Data set: crystals that contain barium and their formation energy and shear modulus

We consider 7 crystals that contain barium. For each of them, formation energy and shear modulus were calculated with PET-MAD-S 1.6+D3(BJ), using UPET.

| crystal | formation energy (eV/atom) | shear modulus (GPa) |
|---|---|---|
| BaSrBi (Imm2) | -0.99 | 18.51 |
| Ba3CaH8 (Pm-3m) | -0.62 | 26.96 |
| Ba6BiAsN2 (Fm-3m) | -1.03 | 28.08 |
| BaSrF4 (P4/nmm) | -4.27 | 31.43 |
| BaSr7Zn4S12 (Pm) | -2.05 | 31.89 |
| BaSrF4 (P4/mmm) | -4.27 | 32.56 |
| BaSr3F8 (Pm-3m) | -4.29 | 34.80 |

The shear modulus ranges from 18.51 GPa for BaSrBi to 34.80 GPa for BaSr3F8. So BaSr3F8 has the highest value, and BaSrBi has the lowest. Compare any two crystals in the table. In most cases, the one with the higher formation energy has the lower shear modulus. Ba3CaH8 and BaSrBi run against this tendency. Although Ba3CaH8 has the higher formation energy (-0.62 eV/atom, compared with -0.99 eV/atom for BaSrBi), its shear modulus of 26.96 GPa is higher than the 18.51 GPa of BaSrBi. Consider only the 3 crystals that contain fluorine. Their mean shear modulus comes to 32.93 GPa. The remaining crystals give a mean of 26.36 GPa.